## Crystals of space group I-4 that contain sulfur: density and effective electron mass

We calculated the density and effective electron mass of 15 crystals of space group I-4 that contain sulfur. The method was r2SCAN. The calculations ran in VASP 6.6.1. Note the difference between the columns. The mean atomic mass follows from the formula, not from the calculations.

```
crystal	mean atomic mass (u)	density (g/cm³)	electron mass (mₑ)
In4SeC2S	74.29	5.759	0.075
MgHg4S5	98.70	6.461	0.078
Ga2CuAuS4	66.03	5.531	0.129
AlTlAg2S4	71.92	5.116	0.167
In2CdS4	67.18	4.263	0.216
ZnIn2S4	60.47	4.155	0.219
InCu2BS4	47.62	4.529	0.227
ZnCuAgSiS4	49.14	4.234	0.230
Al2HgS4	54.68	3.994	0.278
Na2GaInS4	44.85	3.032	0.309
K2GaInS4	48.87	3.001	0.370
ScInAg2S4	62.97	4.287	0.390
Li2ZnSnS4	40.78	3.183	0.413
TiSnS4	49.14	3.038	0.683
ScPS4	34.03	2.330	1.381
```

The effective electron mass and the density tend to move in opposite directions. There may be exceptions. The tendency does not hold for ScInAg2S4 and ZnIn2S4. The effective electron mass of ScInAg2S4 is 0.390 mₑ, that of ZnIn2S4 is 0.219 mₑ. The density of ScInAg2S4 is 4.287 g/cm³, that of ZnIn2S4 is 4.155 g/cm³, so it is higher for ScInAg2S4. No crystal in the table has an effective electron mass above that of ScPS4, which is 1.381 mₑ. No crystal has one below that of In4SeC2S, which is 0.075 mₑ.

Whether all of these crystals can be made is not answered by such calculations. Some of them have only been studied on paper.